# A look at band gap and mean nearest-neighbour distance in films that contain sulfur

Calculations with PBEsol in VASP give the band gap and mean nearest-neighbour distance of 8 films that contain sulfur, collected in the table below.

```
crystal,crystal structure,film,band gap (eV),mean nearest-neighbour distance (Å)
KCSN(010),Pbcm,9.9 Å,4.166,1.704
Na4Li2S3(111),–,"11 Å, Li at the surface",2.702,2.771
Sr2SO(11-20),R-3m,3.9 Å,2.409,2.431
KNa2SbS4(001),I-42m,7.8 Å,2.369,2.580
Zn5Se2S3(110),–,"10 Å, Se at the surface",2.099,2.300
Hf3Sn3S4O8(010),–,"7 Å, S at the surface",1.290,2.112
SnS(010),Pnma,4.0 Å,1.198,2.553
KNbS2(11-20),P6_3/mmc,3.4 Å,0.000,2.620
```

Set side by side, the mean nearest-neighbour distances and band gaps in the table do not follow each other in any obvious way. Looking at mean nearest-neighbour distance alone, Na4Li2S3(111) leads with 2.771 Å, and KCSN(010) trails with 1.704 Å. Take KNa2SbS4(001) and KNbS2(11-20). Their mean nearest-neighbour distances almost coincide at 2.580 Å and 2.620 Å, but their band gaps, 2.369 eV and 0.000 eV, are clearly apart.